# Minimum optical phonon frequency, lattice parameter a and maximum zone-centre phonon frequency without LO shift of crystals of space group Pmm2 that contain selenium

For 7 crystals of space group Pmm2 that contain selenium I calculated minimum optical phonon frequency, lattice parameter a and maximum zone-centre phonon frequency without LO shift with PBE+D3(BJ). The runs were done in VASP 6.6.1, and the results are in the table. Mean atomic mass comes from the formula alone, not from the calculations.

| crystal | min. optical phonon at Γ (cm⁻¹) | mean atomic mass (u) | a (Å) | max. phonon at Γ, no LO shift (cm⁻¹) |
|---|---|---|---|---|
| Al2Se2BrCl | 65 | 54.5 | 3.5296 | 384.87 |
| ZnBeTeSe | 42 | 70.2 | 3.9316 | 417.04 |
| W2SeS3 | 28 | 90.5 | 3.1848 | 429.69 |
| ZnCdTeSe | 29 | 96.1 | 4.3945 | 186.66 |
| AlAuTeSe | −91 | 107.6 | 4.0490 | 283.26 |
| W3MoTe2Se6 | 27 | 114.7 | 3.3365 | 331.20 |
| ZnPbTeSe | −81 | 119.8 | 4.2823 | 203.92 |

Of all entries, Al2Se2BrCl has the highest minimum optical phonon frequency, at 65 cm⁻¹. AlAuTeSe has the lowest, at −91 cm⁻¹. Sorting by mean atomic mass roughly reverses the order by minimum optical phonon frequency, with a higher mean atomic mass usually meaning a lower minimum optical phonon frequency. Compare ZnCdTeSe with W2SeS3: mean atomic mass 96.1 u against 90.5 u, so ZnCdTeSe has the higher mean atomic mass. Its minimum optical phonon frequency, 29 cm⁻¹, is still higher than the 28 cm⁻¹ of W2SeS3.

A negative phonon frequency here is the usual way of writing an imaginary one. It indicates that the structure is not stable in this form. Whether every crystal listed can be made is not something these calculations tell you. Some are known only as calculated structures.